A table of formation energy and band gap for crystals of space group C2/c

The table lists the formation energy and band gap of 11 crystals of space group C2/c. All values were calculated with PBEsol in Quantum ESPRESSO.

| crystal | formation energy (eV/atom) | band gap (eV) |
|---|---|---|
| Ta2VC3 | -0.60 | 0.0 |
| Fe2Pd | 0.06 | 0.0 |
| FeAs4 | -0.13 | 0.1 |
| LaNbSe4 | -1.16 | 0.0 |
| PtP2 | -0.63 | 0.0 |
| Zr3HfSe8 | -1.21 | 0.5 |
| NiP2 | -0.43 | 0.2 |
| TaW2Mo | -0.08 | 0.0 |
| Ba2ZnO3 | -2.29 | 2.9 |
| Ba2HgO3 | -1.89 | 1.3 |
| Ba2CdO3 | -2.10 | 2.1 |

Along Ba2ZnO3 2.9 eV, Ba2CdO3 2.1 eV, Ba2HgO3 1.3 eV, where only one element changes down its group, the band gap drops step by step. On the whole, the band gap drops as the formation energy rises, though not in every case. Compare FeAs4 and LaNbSe4. The formation energy is -0.13 eV/atom for FeAs4 and -1.16 eV/atom for LaNbSe4, so FeAs4 has the higher formation energy. Still, its band gap of 0.1 eV is larger than the 0.0 eV of LaNbSe4. Likewise, NiP2 has a higher formation energy than PtP2, at -0.43 eV/atom against -0.63 eV/atom, and still a larger band gap, at 0.2 eV against 0.0 eV. Crystals that contain barium (3 of them) average 2.1 eV in band gap, against 0.1 eV for the remainder.